# Crystals of space group I-4 that contain nitrogen and their minimum direct gaps

We calculated minimum direct gaps for 12 crystals of space group I-4 that contain nitrogen with HSE06@PBE, using GPAW 26.7.0, and put the results in the table below. For the structures, we started from ones relaxed with PBEsol. The mean atomic mass is fixed by the formula alone and isn't an output of the calculations.

```
crystal    minimum direct gap (eV)  mean atomic mass (u)
Ga4As2PN                     1.182                    59
MgIn2GeN4                    1.925                    48
Ga2CdGeN4                    2.072                    48
HfC5N8                       2.567                    25
HfGe5N8                      2.763                    47
MgGa2GeN4                    3.260                    37
Al2GaInN4                    3.289                    37
KLi3H8N4                     3.789                     8
MgAl2GeN4                    4.385                    26
ZrSi5N8                      4.788                    25
LiH2N                        5.059                     6
GaNO4                        6.934                    25
```

Crystals with a larger minimum direct gap mostly have a lower mean atomic mass. Al2GaInN4 and HfC5N8 don't follow the trend. The minimum direct gap of Al2GaInN4 is 3.289 eV, that of HfC5N8 2.567 eV, yet Al2GaInN4 has the higher mean atomic mass: 37 u against 25 u.